Calculated minimum direct gap, volume per atom and density of crystals of three elements

We calculated the minimum direct gap, volume per atom and density of 10 crystals of three elements with HSE12s, running VASP, and the values are set out in the table below.

<table>
<tr><th>crystal</th><th>structure</th><th>minimum direct gap (eV)</th><th>volume per atom (Å³)</th><th>density (g/cm³)</th></tr>
<tr><td>KNO3</td><td>R3m</td><td>5.6</td><td>15.787</td><td>2.1</td></tr>
<tr><td>SnPbO3</td><td>R3m</td><td>4.6</td><td>13.609</td><td>9.1</td></tr>
<tr><td>PbZrO3</td><td>R3m</td><td>4.3</td><td>14.502</td><td>7.9</td></tr>
<tr><td>ScCuS2</td><td>I-42d</td><td>2.7</td><td>21.444</td><td>3.3</td></tr>
<tr><td>HfPdSn</td><td>half-Heusler</td><td>1.6</td><td>20.738</td><td>10.8</td></tr>
<tr><td>CuBiS2</td><td>I-42d</td><td>1.6</td><td>24.785</td><td>5.6</td></tr>
<tr><td>CuInS2</td><td>I-42d</td><td>1.6</td><td>21.609</td><td>4.7</td></tr>
<tr><td>ZrIrAs</td><td>half-Heusler</td><td>1.2</td><td>18.736</td><td>10.6</td></tr>
<tr><td>ZnSnAs2</td><td>I-42d</td><td>0.8</td><td>25.336</td><td>5.5</td></tr>
<tr><td>GaInAs2</td><td>P3m1</td><td>0.5</td><td>25.486</td><td>5.4</td></tr>
</table>

Crystals with a larger minimum direct gap tended to have a smaller volume per atom. One exception was ScCuS2: its minimum direct gap was larger than that of ZrIrAs (2.7 eV against 1.2 eV), yet its volume per atom, 21.444 Å³, was larger than the 18.736 Å³ of ZrIrAs.